For 11 single layers, the table gives the minimum direct gap and energy above the bulk as obtained from rev-vdW-DF2 calculations carried out with Quantum ESPRESSO.

| crystal | minimum direct gap (eV) | energy above the bulk (J/m²) |
|---|---|---|
| CoSbS3 | 0.3 | 0.35 |
| ScSiTe3 | 1.0 | 0.29 |
| TiS2 | 1.0 | 0.35 |
| W2Te3Se | 1.2 | 0.36 |
| Pb4TeSe2S | 1.2 | 0.42 |
| WMoSeS3 | 1.7 | 0.37 |
| AlBCO | 1.9 | 0.41 |
| P | 2.2 | 0.31 |
| AlGaO3 | 2.2 | 0.65 |
| LuTlPI | 2.7 | 0.26 |
| CdSnCl4 | 3.4 | 0.19 |

The largest minimum direct gap in the table belongs to CdSnCl4 (3.4 eV), the smallest to CoSbS3 (0.3 eV). Knowing the minimum direct gap of a crystal in this table tells us little about its energy above the bulk.